# Computed formation energy, volume per atom and density of crystals that contain vanadium

For 8 crystals that contain vanadium, the table gives the formation energy, volume per atom and density that the unnamed code yields at the r2SCAN level. The formula alone fixes the mean atomic mass, so the calculations do not affect it.

```json
[
  {"crystal": "Ti2NbVO8", "structure": "Immm", "formation energy (eV/atom)": -3.063, "volume per atom (Å³)": 10.708, "mean atomic mass (u)": 30.6, "density (g/cm³)": 4.75},
  {"crystal": "V5Au", "structure": "Cmmm", "formation energy (eV/atom)": -0.050, "volume per atom (Å³)": 13.826, "mean atomic mass (u)": 75.3, "density (g/cm³)": 9.04},
  {"crystal": "TiVCN", "structure": "P4mm", "formation energy (eV/atom)": -1.185, "volume per atom (Å³)": 9.282, "mean atomic mass (u)": 31.2, "density (g/cm³)": 5.58},
  {"crystal": "VAl2Ge", "structure": "P4/mmm", "formation energy (eV/atom)": -0.055, "volume per atom (Å³)": 14.800, "mean atomic mass (u)": 44.4, "density (g/cm³)": 4.98},
  {"crystal": "VSi", "structure": "zinc blende", "formation energy (eV/atom)": 1.009, "volume per atom (Å³)": 21.442, "mean atomic mass (u)": 39.5, "density (g/cm³)": 3.06},
  {"crystal": "ZrTi2VSi6Ge2", "structure": "C222", "formation energy (eV/atom)": -0.421, "volume per atom (Å³)": 14.729, "mean atomic mass (u)": 46.0, "density (g/cm³)": 5.18},
  {"crystal": "ZrHfV4", "structure": "Cm", "formation energy (eV/atom)": 0.060, "volume per atom (Å³)": 16.401, "mean atomic mass (u)": 78.9, "density (g/cm³)": 7.99},
  {"crystal": "V6CoRh", "structure": "Pm-3", "formation energy (eV/atom)": -0.255, "volume per atom (Å³)": 12.859, "mean atomic mass (u)": 58.4, "density (g/cm³)": 7.55}
]
```

Where the volume per atom is larger, the formation energy is usually higher too. One exception involves Ti2NbVO8 and TiVCN. The volume per atom of Ti2NbVO8 is larger (10.708 Å³ against 9.282 Å³), but its formation energy is lower (-3.063 eV/atom against -1.185 eV/atom). Of all entries, VSi has the largest volume per atom, at 21.442 Å³, and TiVCN has the smallest, at 9.282 Å³. Splitting the table, we find a mean volume per atom of 11.573 Å³ for the 3 crystals that contain titanium and of 15.866 Å³ for all others.